We computed distance to the site's neighbours and density of states near the Fermi level with PBEsol in VASP 6.6.1 for 10 point defects in crystals that contain yttrium, and the table gives the results.

| crystal | crystal structure | defect | mean distance to neighbours (Å) | DOS within 0.4 eV of the Fermi level (states/eV per atom) |
|---|---|---|---|---|
| YSc2N3 | P-3m1 | O-doped, cell of 24 atoms | 2.3446 | 0.1 |
| YSc5N6 | P-3m1 | Ca-doped, cell of 36 atoms | 2.3777 | 0.1 |
| YCuAs2 | P4/nmm | P-doped, cell of 32 atoms | 2.3824 | 0.2 |
| YIn3N4 | Pm-3m | Ge-doped, cell of 32 atoms | 2.5812 | 0.2 |
| YB6 | Pm-3m | 16.7% C | 1.6333 | 0.2 |
| YRh2Si2 | I4/mmm | Pt-doped, cell of 25 atoms | 2.4289 | 0.4 |
| YAgAu4 | F-43m | In-doped, cell of 24 atoms | 2.7206 | 0.5 |
| YIr2Si2 | P4/nmm | 25% Zn | 2.4977 | 0.5 |
| YIr2 | cubic Laves | Co-doped, cell of 24 atoms | 2.5775 | 0.8 |
| YCl | – | 25% S, sheet | 2.5812 | 0.9 |

Of all entries, In-doped YAgAu4 has the largest distance to the site's neighbours, at 2.7206 Å, and YB6 with 16.7% C the smallest, at 1.6333 Å. The density of states near the Fermi level and the distance to the site's neighbours tend to go up together: where the density of states near the Fermi level is higher, the distance to the site's neighbours is mostly larger as well. The tendency does not hold for YIr2Si2 with 25% Zn and Ge-doped YIn3N4. The density of states near the Fermi level is 0.5 states/eV per atom for YIr2Si2 with 25% Zn and 0.2 states/eV per atom for Ge-doped YIn3N4, while the distance to the site's neighbours is 2.4977 Å and 2.5812 Å respectively, so the distance to the site's neighbours of YIr2Si2 with 25% Zn is smaller.